This section collects Poisson's ratio and elastic constant C12 for 14 crystals that contain zirconium. The values are results of PBEsol calculations carried out with the unnamed code.

```
crystal,Poisson's ratio,C12 (GPa)
Zr6ZnSb2 (P-62m),0.271,84.46
ZrHfSn (P-62m),0.298,86.61
Ba2ZrRuO6 (Fm-3m),0.269,93.64
Zr3Al3PdRh2 (P-62m),0.357,102.51
ZrCu2Si2 (I4/mmm),0.294,106.42
ZrTiCo2Sb2 (P-4m2),0.270,113.11
Zr2TaSiC4 (P3m1),0.365,115.49
Zr3Si3N8 (R3),0.303,118.55
ZrTaC2 (P-3m1),0.210,141.21
Zr2HfNbN4 (P-6m2),0.261,158.78
ZrTaN2 (P-6m2),0.263,187.47
ZrTaNb2N4 (P-6m2),0.245,200.87
ZrHfV2N4 (P4/mmm),0.242,220.22
ZrTi2VN4 (P4/mmm),0.240,221.82
```

The highest Poisson's ratio in the table belongs to Zr2TaSiC4, at 0.365, and the lowest to ZrTaC2, at 0.210. There is a general tendency for the elastic constant C12 to be lower in crystals whose Poisson's ratio is higher. An exception is found in Zr2TaSiC4 and Zr6ZnSb2. The Poisson's ratio is 0.365 for Zr2TaSiC4 and 0.271 for Zr6ZnSb2, so Zr2TaSiC4 has the higher Poisson's ratio, while its elastic constant C12, 115.49 GPa, is higher than that of Zr6ZnSb2, 84.46 GPa. The same kind of deviation is seen between Zr3Si3N8 and Ba2ZrRuO6. The Poisson's ratio of Zr3Si3N8 is higher than that of Ba2ZrRuO6 (0.303 and 0.269), and yet the elastic constant C12 of Zr3Si3N8 is higher, at 118.55 GPa against 93.64 GPa. Crystals that contain silicon, of which there are 3, show a mean Poisson's ratio of 0.321, while the other crystals average 0.266.

These calculations say nothing about whether all of the crystals can be made, and some of them have so far been described only on paper.